### Table of crystals of space group Imm2 that contain phosphorus with their lattice parameter a and density

The following table collects calculated lattice parameter a and density for 7 crystals of space group Imm2 that contain phosphorus. We obtain them with rVV10 in VASP. The mean atomic mass in the table follows from the formula rather than from the calculations.

```
crystal  mean atomic mass (u)  a (Å)  density (g/cm³)
GaB2P3                   30.7  3.414             3.52
VCrP2                    41.2  3.096             5.23
NbVP2                    51.4  3.266             5.65
VMoP2                    52.2  3.216             6.08
HfVP2                    72.8  3.274             7.48
TaVP2                    73.5  3.249             8.13
TaNbP2                   84.0  3.357             8.54
```

The mean atomic mass and the density put the crystals in one and the same order.